Calculated mean nearest-neighbour distance and density of crystals of three elements

In the table, 13 crystals of three elements are listed together with their mean nearest-neighbour distance and density, obtained from MACE-MPA-0 calculations performed in MACE.

\begin{tabular}{lrr}
\hline
crystal & mean nearest-neighbour distance (Å) & density (g/cm³) \\
\hline
LiMnS2 (R-3m) & 2.481 & 3.28 \\
Ti5Al2C3 (R-3m) & 2.255 & 4.15 \\
CaMnO3 (Pnma) & 2.021 & 4.34 \\
Ga5Sb4As (Imm2) & 2.612 & 5.29 \\
MnCdO2 (R3m) & 2.111 & 5.31 \\
Zr5P3C2 (R-3m) & 2.482 & 5.96 \\
Ga4As3N (Cmmm) & 2.370 & 6.23 \\
InBSb2 (Cm) & 2.321 & 6.78 \\
CsOs2O6 (Fd-3m) & 2.074 & 7.43 \\
AlBiO3 (P4mm) & 1.949 & 7.62 \\
NbAl2Pt (I-4m2) & 2.708 & 9.08 \\
ZrWC2 (Pmm2) & 2.219 & 10.66 \\
Hf4CuAg (C2/m) & 2.905 & 12.44 \\
\hline
\end{tabular}

The densities range from 3.28 g/cm³ for LiMnS2 to 12.44 g/cm³ for Hf4CuAg. The mean nearest-neighbour distances and densities in the table show no consistent connection. Averaged over the 3 crystals that contain manganese, the density is 4.31 g/cm³. For the remaining crystals the mean is 7.56 g/cm³.